# Computed Debye temperature, elastic constant C33, bulk modulus and Young's modulus of crystals of space group R-3m

For 19 crystals of space group R-3m, the table gives the Debye temperature, elastic constant C33, bulk modulus and Young's modulus as calculated with SevenNet-0. The calculations were run in SevenNet 0.13.0.

| crystal | elastic Debye temperature (K) | C33 (GPa) | bulk modulus (GPa) | Young's modulus (GPa) |
|---|---|---|---|---|
| NaInF4 | 312.7 | 72.4 | 58.01 | 58 |
| Nb2SiC | 423.5 | 289.6 | 197.35 | 168 |
| Al4Ni2PtRu | 282.3 | 254.5 | 178.43 | 91 |
| NaBiTe2 | 151.8 | 41.2 | 26.67 | 34 |
| Au4Ru | 153.7 | 133.6 | 125.33 | 67 |
| YSc4N5 | 674.7 | 335.9 | 189.82 | 258 |
| Cu3Ir | 271.8 | 233.4 | 169.09 | 122 |
| AlPd | 300.3 | 289.3 | 159.35 | 99 |
| Mg2Ti3GaO8 | 535.0 | 288.3 | 153.69 | 143 |
| GaIn3H12 | 300.9 | 50.7 | 20.87 | 36 |
| Rb2PbSeSO6 | 179.1 | 32.6 | 26.91 | 25 |
| YAl4N5 | 660.0 | 565.2 | 226.32 | 217 |
| AgHF2 | 127.0 | 59.9 | 36.06 | 10 |
| Y3GaN4 | 380.7 | 258.1 | 156.35 | 121 |
| CuScO2 | 440.3 | 342.5 | 130.55 | 116 |
| KBiTe2 | 140.1 | 34.6 | 24.46 | 29 |
| Pb2TeSe | 168.1 | 59.6 | 41.56 | 53 |
| Fe2NiPt | 262.9 | 383.5 | 194.17 | 110 |
| ScZn2Al3O8 | 655.5 | 335.3 | 172.49 | 211 |

Crystals with a higher bulk modulus mostly have a higher elastic constant C33 as well. Compare Al4Ni2PtRu and CuScO2: the bulk modulus is higher for Al4Ni2PtRu (178.43 GPa, against 130.55 GPa), but the elastic constant C33 is lower (254.5 GPa, against 342.5 GPa).

For the 3 crystals that contain yttrium, the average elastic constant C33 is 386.4 GPa. For all the others it is 181.3 GPa. Of all the crystals here, YAl4N5 has the highest elastic constant C33 (565.2 GPa), while Rb2PbSeSO6 has the lowest (32.6 GPa).